# Calculated change in volume per atom and distance to the site's neighbours for point defects in crystals that contain tin

Tblite calculations at the GFN1-xTB level gave the change in volume per atom and distance to the site's neighbours of the 13 point defects in crystals that contain tin listed here.

```
crystal   crystal structure                      defect  change in volume (%)  mean distance to neighbours (Å)
GeSn               wurtzite                      25% Sb                  4.54                           2.8261
Ge5Sn                  C2/m                      25% As                 −1.26                           2.5476
Si2Ge2Sn                R3m                      25% Ga                  1.34                           2.5464
SiSn                   Pmma                      25% Sb                  2.65                           2.7269
Si6SnC                  R3m  Bi-doped, cell of 32 atoms                  0.84                           2.5874
Si4GeSn                P3m1                     4.17% P                 −0.72                           2.4980
SiGe2Sn                P3m1                     16.7% P                 −1.54                           2.5201
Si4Sn                 I-4m2                    12.5% Co                 −5.81                           2.3058
SiSn7                 P-43m  Sb-doped, cell of 32 atoms                  1.34                           2.8178
Si5GeSn2                R3m  As-doped, cell of 32 atoms                  0.19                           2.5535
Ge7Sn                   R3m  Bi-doped, cell of 32 atoms                  0.68                           2.6757
Si9Sn5                  R3m  Bi-doped, cell of 42 atoms                 −0.99                           2.7051
Si3Ge4Sn                R3m  Ga-doped, cell of 32 atoms                  0.68                           2.5120
```

The distance to the site's neighbours ranges from 2.3058 Å for Si4Sn with 12.5% Co to 2.8261 Å for GeSn with 25% Sb. Where the distance to the site's neighbours is larger, the change in volume per atom is mostly larger as well. Compare Bi-doped Si9Sn5 and Si2Ge2Sn with 25% Ga: the distance to the site's neighbours is 2.7051 Å against 2.5464 Å, the change in volume per atom −0.99 % against 1.34 %, so Bi-doped Si9Sn5 combines a larger distance to the site's neighbours with a change in volume per atom that is smaller.